Computed ionisation energy, mean nearest-neighbour distance and minimum direct gap for films that contain magnesium

This table lists 6 films that contain magnesium with their ionisation energy, mean nearest-neighbour distance and minimum direct gap. All values were calculated with AM05 in SIESTA 5.4.2.

| crystal | crystal structure | film | ionisation energy (eV) | mean nearest-neighbour distance (Å) | minimum direct gap (eV) |
|---|---|---|---|---|---|
| MgF2(110) | rutile | 16.4 Å | 8.5 | 1.9910 | 5.77 |
| MgS(001) | rock salt | 7.8 Å | 5.4 | 2.5586 | 3.20 |
| MgZnSe2(10-10) | P6_3mc | 3.6 Å | 5.9 | 2.4414 | 2.70 |
| SrMgTeSe(11-20) | R3m | 8.7 Å | 4.4 | 2.7591 | 1.93 |
| MgCd2HgSe4(010) | Cm | 8.6 Å | 5.8 | 2.6012 | 1.59 |
| MgTe(10-10) | NiAs type | 18.3 Å | 5.6 | 2.9485 | 1.36 |

Of all entries, MgF2(110) has the highest ionisation energy (8.5 eV) and SrMgTeSe(11-20) the lowest (4.4 eV). Across the table, a smaller mean nearest-neighbour distance is mostly found in crystals whose ionisation energy is higher. For MgCd2HgSe4(010) and MgS(001) the tendency is reversed: ionisation energy 5.8 eV against 5.4 eV, mean nearest-neighbour distance 2.6012 Å against 2.5586 Å, so MgCd2HgSe4(010) has the higher ionisation energy but the larger mean nearest-neighbour distance. The 3 crystals that contain selenium have a mean ionisation energy of 5.4 eV. For the others, the mean is 6.5 eV.